Data brief: density of states near the Fermi level and Fermi velocity of crystals of space group Pmm2

Calculated values of density of states near the Fermi level and Fermi velocity are given for 12 crystals of space group Pmm2. The calculations used r2SCAN in Quantum ESPRESSO 7.5. All structures were relaxed with PBEsol before these calculations. The mean atomic mass column follows directly from each formula and was not calculated.

| crystal | DOS within 0.2 eV of the Fermi level (states/eV per atom) | mean Fermi velocity (×10⁵ m/s) | mean atomic mass (u) |
|---|---|---|---|
| Ti3Zn | 0.857 | 1.60 | 52.25 |
| Ni2AgAu | 1.043 | 2.74 | 105.56 |
| NbCrN2 | 0.455 | 2.74 | 43.23 |
| ScZrTaV | 0.959 | 3.29 | 92.02 |
| Li2ScTa | 0.719 | 3.39 | 59.95 |
| Co3Ir | 0.799 | 3.44 | 92.25 |
| Cu3Ir | 0.658 | 4.02 | 95.71 |
| TaSiC2 | 0.324 | 4.03 | 58.26 |
| Li2TiTa | 0.642 | 4.29 | 60.67 |
| Li2HfTa | 0.591 | 4.81 | 93.33 |
| HfSiC2 | 0.343 | 6.23 | 57.65 |
| AgAuPt2 | 0.432 | 7.52 | 173.75 |

Ni2AgAu has the highest density of states near the Fermi level (1.043 states/eV per atom), while TaSiC2 has the lowest density of states near the Fermi level (0.324 states/eV per atom). On the whole, the Fermi velocity falls as the density of states near the Fermi level rises. Co3Ir and NbCrN2 run against this: Co3Ir has the higher density of states near the Fermi level (0.799 states/eV per atom against 0.455 states/eV per atom), yet its Fermi velocity is higher, 3.44 ×10⁵ m/s against 2.74 ×10⁵ m/s.